# Lithium-doped crystals that contain sulfur: substitution energy, maximum gap near the Fermi level and change in volume per atom

Below are calculated substitution energy, maximum gap near the Fermi level and change in volume per atom for 8 lithium-doped crystals that contain sulfur. The values come from PBEsol calculations run in the unnamed plane-wave code.

| crystal | crystal structure | defect | substitution energy (eV) | max. gap near the Fermi level (eV) | change in volume (%) |
|---|---|---|---|---|---|
| MgZn4Se4S | R3m | Li-doped, cell of 30 atoms | 0.2 | 1.60 | 0.32 |
| Mg3Zn3SeS5 | P3m1 | Li-doped, cell of 36 atoms | 0.4 | 1.99 | -0.09 |
| Mg2Zn3S5 | R3m | Li-doped, cell of 40 atoms | 1.9 | 2.31 | -0.86 |
| MgCdSeS | P3m1 | Li-doped, cell of 36 atoms | 0.4 | 1.81 | -0.91 |
| MgZn5Te3S3 | Pm | Li-doped, cell of 24 atoms | -0.3 | 0.71 | -0.92 |
| Pb6Te2Se3S | P3m1 | Li-doped, cell of 36 atoms | -0.4 | 0.50 | -1.87 |
| Pb7Te2S5 | C2/m | Li-doped, cell of 28 atoms | -0.5 | 0.27 | -2.20 |
| Zn2CdHgSe2S2 | Pm | Li-doped, cell of 32 atoms | -1.2 | 0.71 | -2.22 |

Li-doped MgZn4Se4S marks the upper end of the change in volume per atom range with 0.32 %, and Li-doped Zn2CdHgSe2S2 the lower end with -2.22 %. A higher substitution energy mostly goes with a larger change in volume per atom.

The trend does not hold for Li-doped Mg2Zn3S5 compared with Li-doped MgZn4Se4S. With a substitution energy of 1.9 eV against 0.2 eV, Li-doped Mg2Zn3S5 still has the smaller change in volume per atom, -0.86 % against 0.32 %. Averaged over the 5 crystals that contain magnesium, the change in volume per atom is -0.49 %, against -2.10 % for the rest. Neutral defects only. The reference for exchanged atoms is the pure elements.